For each of the 11 crystals of space group P-3m1 below, the volume per atom and Young's modulus were calculated with LDA, using Quantum ESPRESSO.

| crystal | volume per atom (Å³) | Young's modulus (GPa) |
|---|---|---|
| Ba3Zn2Cd | 31.47 | 42.7 |
| ScGaCu2O4 | 11.35 | 146.4 |
| MgPb2S3 | 22.25 | 89.4 |
| ZrHfSe4 | 23.40 | 65.3 |
| CrWMo2N4 | 9.25 | 602.0 |
| ScInCu2O4 | 12.62 | 121.2 |
| Sc3Au2Pt | 17.76 | 112.4 |
| Ba3ZnCd2 | 32.77 | 41.1 |
| Sn3TeSe2 | 27.04 | 79.5 |
| Ti3RuOs2 | 13.96 | 344.8 |
| ScAlCu2O4 | 10.89 | 162.9 |

In terms of Young's modulus, CrWMo2N4 comes top with 602.0 GPa and Ba3ZnCd2 bottom with 41.1 GPa. The volume per atom and the Young's modulus tend to move in opposite directions across the table.

Ti3RuOs2 does not follow this pattern: its Young's modulus is higher than that of ScGaCu2O4 (344.8 GPa against 146.4 GPa), yet its volume per atom is larger (13.96 Å³ against 11.35 Å³). For ScAlCu2O4 162.9 GPa, ScGaCu2O4 146.4 GPa, ScInCu2O4 121.2 GPa, which differ only in one element taken from successive rows of the same group, the Young's modulus drops each time.